# Density of states near the Fermi level and defect formation energy of point defects in crystals that contain magnesium

The following table gathers 8 point defects in crystals that contain magnesium, together with their density of states near the Fermi level and defect formation energy as calculated at the PBE level in Quantum ESPRESSO.

| crystal | crystal structure | defect | DOS within 0.4 eV of the Fermi level (states/eV per atom) | defect formation energy (eV) |
|---|---|---|---|---|
| La2Mg17 | P6_3/mmc | Mg-on-La antisite (18-fold site), cell of 38 atoms | 0.5 | 1.67 |
| MgAu | CsCl type | Au-on-Mg antisite, cell of 32 atoms | 0.3 | 2.06 |
| Mg2Ni3P | R-3m | P-on-Mg antisite, cell of 24 atoms | 0.5 | 0.87 |
| MgBe4Au3 | R3 | Mg-on-Au antisite, cell of 32 atoms | 0.2 | 0.93 |
| MgAg2 | C2/m | Ag vacancy (site 3 of 3), cell of 35 atoms | 0.3 | 0.81 |
| Mg5Cd | C2/m | Cd interstitial, cell of 37 atoms | 0.4 | 1.85 |
| Mg | R-3m | Mg vacancy (site 1 of 2), cell of 26 atoms | 0.5 | 0.86 |
| CaLiMg2 | P4/mmm | B interstitial, cell of 33 atoms | 0.6 | 1.16 |

As for the defect formation energy, the two ends of the range are marked by the Au-on-Mg antisite in MgAu with 2.06 eV and by the Ag vacancy in MgAg2 with 0.81 eV. A plot of the density of states near the Fermi level against the defect formation energy would show the points scattered without a clear trend.